For 10 crystals of space group Imm2, the volume per atom and formation energy were computed at the PBEsol level with VASP. The values are given in the table.

```
crystal	volume per atom (Å³)	formation energy (eV/atom)
GaInBSb3	26.49	0.2359
Al2Ga3Sb3P2	25.10	-0.1996
Lu3PdPt2Bi3	23.56	-0.9886
Ge2SnTeS2	23.22	-0.2260
Zr2HfTaMo2	18.99	0.1453
Ta3Nb2Si4C	15.32	-0.1899
ZrHf2SiO8	11.26	-3.2900
Hf2Ti2NbC5	11.07	-0.8988
Al4Ag3AuO8	10.98	-2.0484
TaNb5N6	10.65	-1.3760
```

A larger volume per atom was, as a rule, accompanied by a higher formation energy. The comparison of Lu3PdPt2Bi3 with Ta3Nb2Si4C ran counter to this: a volume per atom of 23.56 Å³ against 15.32 Å³ came with a formation energy of −0.9886 eV/atom against −0.1899 eV/atom, so the formation energy of Lu3PdPt2Bi3 was lower. The formation energy of ZrHf2SiO8 (−3.2900 eV/atom) and that of Hf2Ti2NbC5 (−0.8988 eV/atom) differed clearly, although their volume per atom was nearly the same, at 11.26 Å³ and 11.07 Å³. The calculations placed GaInBSb3 at the top of the range in formation energy, with 0.2359 eV/atom, and ZrHf2SiO8 at the bottom, with −3.2900 eV/atom.